# The outward shift of the neighbours, maximum shift of a host atom and defect formation energy of point defects in crystals that contain gallium

This table holds calculated values of the outward shift of the neighbours, maximum shift of a host atom and defect formation energy for 8 point defects in crystals that contain gallium, obtained with PBEsol in the unnamed plane-wave code.

```
crystal,crystal structure,defect,mean outward shift of neighbours (Å),max. shift of a host atom (Å),defect formation energy (eV)
Ga2SbAs,P-4m2,"As vacancy, +2.4% biaxial strain in the (001) plane, cell of 31 atoms",-0.37,0.6,3.0
Al6GaBP8,F-43m,"B-on-P antisite (next to 3 Al and 1 Ga), cell of 32 atoms",-0.21,0.2,3.4
ZnAl3GaCdO8,R3m,"Al vacancy, cell of 27 atoms",0.18,0.2,11.6
AlGaInSb3,Cm,"Sb vacancy (next to 1 Al, 1 Ga and 2 In), cell of 35 atoms",-0.33,0.7,2.5
GaInAs2,P3m1,"As vacancy (next to 4 Ga), cell of 31 atoms",-0.18,0.7,2.9
GaAlN2,Cm,"N vacancy (site 4 of 6), cell of 35 atoms",-0.01,0.1,5.9
AlGaInP3,C2,"Ga vacancy (site 1 of 2), cell of 35 atoms",-0.27,0.7,4.2
Al5GaAs2P4,P3m1,"Ga-on-P antisite (site 1 of 4), cell of 36 atoms",0.10,0.1,3.5
```

On the whole, the outward shift of the neighbours rises with the defect formation energy, with some exceptions. Compared with the As vacancy in GaInAs2, the Ga vacancy in AlGaInP3 has a higher defect formation energy, 4.2 eV against 2.9 eV, but an outward shift of the neighbours that is smaller, −0.27 Å against −0.18 Å. The energies given are for neutral defects whose atoms are exchanged with the pure elements.